**Results for point defects in crystals that contain copper: substitution energy and distance to the site's neighbours**

Listed here are substitution energy and distance to the site's neighbours for 11 point defects in crystals that contain copper. The values were obtained from calculations with r2SCAN in the unnamed plane-wave code.

```
crystal     crystal structure                      defect  substitution energy (eV)  mean distance to neighbours (Å)
Al3CuP2Se2              P-4m2  Sn-doped, cell of 32 atoms                      3.02                            2.571
LaCuO3                   R-3c  Ag-doped, cell of 40 atoms                      2.18                            2.072
CdCu2SiS4              Pmn2_1  Cl-doped, cell of 32 atoms                      1.81                            2.876
InCuSiSe4                 I-4   B-doped, cell of 35 atoms                      1.67                            2.078
CdCu2GeTe4              I-42m  Bi-doped, cell of 32 atoms                      1.16                            2.717
Cu2O                    Pn-3m  Sb-doped, cell of 24 atoms                      1.15                            2.249
Ti2FeCuO6                  R3  Ta-doped, cell of 40 atoms                      0.54                            1.993
MgCu2SiS4              Pmn2_1  Ga-doped, cell of 32 atoms                      0.33                            2.269
NbCuPd6                P4/mmm  Co-doped, cell of 32 atoms                      0.32                            2.752
ZnCu2SiTe4              I-42m   V-doped, cell of 32 atoms                     -0.36                            2.620
NiCu2                fluorite  Pt-doped, cell of 24 atoms                     -0.58                            2.469
```

The distance to the site's neighbours ranges from 1.993 Å for Ta-doped Ti2FeCuO6 to 2.876 Å for Cl-doped CdCu2SiS4. The distance to the site's neighbours and the substitution energy do not appear to be related in any clear way here. The 3 crystals that contain oxygen have a mean distance to the site's neighbours of 2.105 Å, against 2.544 Å for the remaining crystals. All defects are taken as neutral. Their energies refer to atoms exchanged with the pure elements.